The table lists 12 crystals that contain aluminium with their minimum direct gap and effective electron mass, calculated with PBE+D3(BJ) in GPAW. Relaxation of the structures had been done with PBEsol in advance. The mean atomic mass requires no calculation beyond the formula. Calculations of this kind do not show whether all of these crystals can be made. Some of them exist only on paper.

| crystal | structure | mean atomic mass (u) | minimum direct gap (eV) | electron mass (mₑ) |
|---|---|---|---|---|
| LaAlGaSb3 | P3m1 | 100.15 | 0.44 | 0.05 |
| Al4GaInSb6 | P3m1 | 85.25 | 0.33 | 0.06 |
| InAlN2 | P3m1 | 42.45 | 1.00 | 0.15 |
| AlGaSe3 | Cm | 66.72 | 1.00 | 0.17 |
| Al2Ag2SeS3 | C2 | 55.61 | 1.73 | 0.20 |
| AlInO3 | R32 | 37.96 | 2.90 | 0.27 |
| AlN | zinc blende | 20.49 | 4.17 | 0.37 |
| LiAlH4 | I4_1/a | 6.33 | 3.84 | 0.51 |
| AlNO4 | P3_221 | 17.50 | 5.67 | 0.56 |
| AlGaS3 | Cm | 38.58 | 1.40 | 0.57 |
| AlBiO4 | P3_221 | 49.99 | 1.35 | 0.65 |
| AlSbO4 | P3_221 | 35.46 | 2.81 | 0.67 |

The minimum direct gap ranges from 0.33 eV for Al4GaInSb6 to 5.67 eV for AlNO4. The minimum direct gap and the mean atomic mass tend to move in opposite directions. Against the tendency, the mean atomic mass of Al2Ag2SeS3 is higher than that of InAlN2 (55.61 u against 42.45 u), although Al2Ag2SeS3 has the larger minimum direct gap (1.73 eV against 1.00 eV). A mean minimum direct gap of 0.79 eV is found for the 4 crystals that contain gallium, against 2.93 eV for the rest.